Crystals that contain cadmium: effective electron mass and band gap

Here are 7 crystals that contain cadmium, each with its effective electron mass and band gap. The numbers come from calculations with PW91, run in SIESTA 5.4.2. The atomic positions and cells come from an earlier relaxation with PBE.

```json
[
  {"crystal": "Mn2ZnCdTe4", "structure": "R3m", "electron mass (mₑ)": 0.818, "band gap (eV)": 0.48},
  {"crystal": "CdPbS2", "structure": "R3m", "electron mass (mₑ)": 0.731, "band gap (eV)": 1.18},
  {"crystal": "Ba4Zn3CdSe4O4", "structure": "Pm", "electron mass (mₑ)": 0.317, "band gap (eV)": 0.65},
  {"crystal": "Ba2ZnCdSe2O2", "structure": "Pm", "electron mass (mₑ)": 0.284, "band gap (eV)": 0.55},
  {"crystal": "Ba4ZnCd3Se4O4", "structure": "Pm", "electron mass (mₑ)": 0.284, "band gap (eV)": 0.65},
  {"crystal": "BaCdSeO", "structure": "Pm", "electron mass (mₑ)": 0.257, "band gap (eV)": 0.45},
  {"crystal": "AlInCdO4", "structure": "R3m", "electron mass (mₑ)": 0.206, "band gap (eV)": 0.92}
]
```

Of all the crystals here, Mn2ZnCdTe4 has the largest effective electron mass, at 0.818 mₑ. AlInCdO4 has the smallest, at 0.206 mₑ. For this set of crystals, the band gap does not track the effective electron mass. Crystals that contain selenium number 4 here. They have a mean effective electron mass of 0.285 mₑ, while the others have one of 0.585 mₑ.